## Net spin moment per atom, surface energy, mean nearest-neighbour distance and work function of films with (11-20) faces

For 8 films with (11-20) faces we calculated net spin moment per atom, surface energy, mean nearest-neighbour distance and work function with PBEsol, using Quantum ESPRESSO, and collected the results in the table.

```
crystal	crystal structure	film	net moment per atom (μB)	surface energy (J/m²)	mean nearest-neighbour distance (Å)	work function (eV)
CoNi(11-20)	WC type	7.3 Å	1.240	2.94	2.370	4.5
CoRh(11-20)	WC type	9.2 Å	1.328	2.74	2.467	4.6
FePt(11-20)	R-3m	9.4 Å	1.637	2.32	2.569	4.7
FePd(11-20)	R-3m	5.3 Å	1.654	2.01	2.486	4.5
Al2Co(11-20)	CdI2 type	4.1 Å	0.323	1.76	2.366	4.2
CoAg(11-20)	WC type	6.7 Å	0.860	1.29	2.441	4.4
MnBi(11-20)	NiAs type	6.3 Å	1.806	0.95	2.787	4.2
KCrS2(11-20)	R-3m	5.4 Å	0.542	0.60	2.469	3.2
```

For the net spin moment per atom, the two ends of the table are Al2Co(11-20) at 0.323 μB and MnBi(11-20) at 1.806 μB. Crystals with a larger net spin moment per atom mostly have a larger mean nearest-neighbour distance as well. The tendency does not hold for CoNi(11-20) and KCrS2(11-20). The net spin moment per atom of CoNi(11-20) is larger, at 1.240 μB against 0.542 μB, but its mean nearest-neighbour distance is smaller: 2.370 Å against 2.469 Å. Of the crystals in the table, 4 contain cobalt. Their mean net spin moment per atom is 0.938 μB, and that of the others is 1.410 μB.